## Comparing change in volume per atom and density of states near the Fermi level among point defects in crystals that contain selenium

Using VASP with PBE+D3(BJ), the change in volume per atom and density of states near the Fermi level were calculated for 14 point defects in crystals that contain selenium, and the results are gathered in the table.

\begin{tabular}{lrrrr}
\hline
crystal & crystal structure & defect & change in volume (\%) & DOS within 0.4 eV of the Fermi level (states/eV per atom) \\
\hline
PtSnSe4 & P-3m1 & N-doped, cell of 24 atoms & -2.7 & 0.254 \\
ZrSnSe4 & P2/m & P-doped, cell of 24 atoms & -1.0 & 0.286 \\
TaSn2Se6 & P-3m1 & Sb-doped, cell of 36 atoms & 0.2 & 0.299 \\
TiSn3Se8 & C2/m & 12.5\% Sb & 3.7 & 0.306 \\
TaWSeS3 & P3m1 & Cl-doped, cell of 24 atoms & -1.3 & 0.323 \\
PdPtSe4 & P2/m & P-doped, cell of 24 atoms & -1.5 & 0.329 \\
TaWSe4 & P-6m2 & Cl-doped, +0.5\% biaxial strain in the (0001) plane, cell of 24 atoms & -1.4 & 0.382 \\
NbWSe2S2 & P-6m2 & 25\% As & -1.1 & 0.405 \\
HfReSe2S2 & P-6m2 & As-doped, cell of 24 atoms & 0.2 & 0.411 \\
NbMoSe4 & P-6m2 & 6.25\% As & -1.1 & 0.412 \\
TaSe2 & CdI2 type & 25\% P, −2.25\% biaxial strain in the (0001) plane & -4.1 & 0.432 \\
TiNbTe2Se2 & Pm & P-doped, cell of 24 atoms & -0.9 & 0.531 \\
NbSeS & R3m & 8.33\% P & 1.3 & 0.566 \\
TaNbSe2S2 & P3m1 & 12.5\% As & 0.4 & 0.644 \\
\hline
\end{tabular}

Within this table, the density of states near the Fermi level and the change in volume per atom show no clear relation to each other.